Each of the 15 crystals of space group P4/mmm that contain carbon in the table has been treated with SevenNet-l3i5 in SevenNet, and the elastic constant C13 and Poisson's ratio given there are the results of these calculations.

| crystal | C13 (GPa) | Poisson's ratio |
|---|---|---|
| HfMoCN | 141.9 | 0.33 |
| TiMoCN | 134.4 | 0.33 |
| NbMoCN | 176.5 | 0.39 |
| ZrVC2 | 96.5 | 0.23 |
| HfTiCN | 140.2 | 0.24 |
| ZrHfCN | 130.8 | 0.26 |
| TiTaC2 | 111.0 | 0.23 |
| TiVCN | 163.7 | 0.28 |
| TaVC2 | 161.3 | 0.29 |
| HfNbCN | 157.1 | 0.29 |
| HfVCN | 130.6 | 0.28 |
| HfWCN | 126.5 | 0.35 |
| TiRuCN | 170.8 | 0.39 |
| TaNbC2 | 136.2 | 0.28 |
| HfTaC2 | 126.3 | 0.25 |

The elastic constant C13 ranges from 96.5 GPa for ZrVC2 to 176.5 GPa for NbMoCN. Where the Poisson's ratio is higher, the elastic constant C13 is usually higher too. The tendency is not without exceptions. Thus HfWCN has a higher Poisson's ratio than TiVCN (0.35 against 0.28), yet its elastic constant C13 is lower: 126.5 GPa compared with 163.7 GPa. A further exception is provided by HfVCN and HfTiCN. Although HfVCN has the higher Poisson's ratio (0.28 against 0.24), its elastic constant C13 is lower than that of HfTiCN (130.6 GPa against 140.2 GPa). The 10 crystals that contain nitrogen have a mean elastic constant C13 of 147.2 GPa, compared with 126.3 GPa for the rest.